Table: lattice parameter a and Debye temperature for crystals of the CdI2 type

Below are 11 crystals of the CdI2 type with their lattice parameter a and Debye temperature, each calculated in the unnamed plane-wave code using PBEsol.

```
crystal  a (Å)  elastic Debye temperature (K)
PtRu2    2.696                            456
LiAg2    2.835                            246
In2Au    3.489                            138
LiCu2    2.525                            355
LiAu2    2.823                            191
Nb2C     3.110                            376
TiMo2    4.381                            390
Al2Au    3.069                            303
NbMo2    4.475                            427
Ta2Ag    4.822                            238
Al2Co    2.757                            513
```

At the top in lattice parameter a stands Ta2Ag with 4.822 Å, at the bottom LiCu2 with 2.525 Å. Knowing the Debye temperature of a crystal here says little about its lattice parameter a.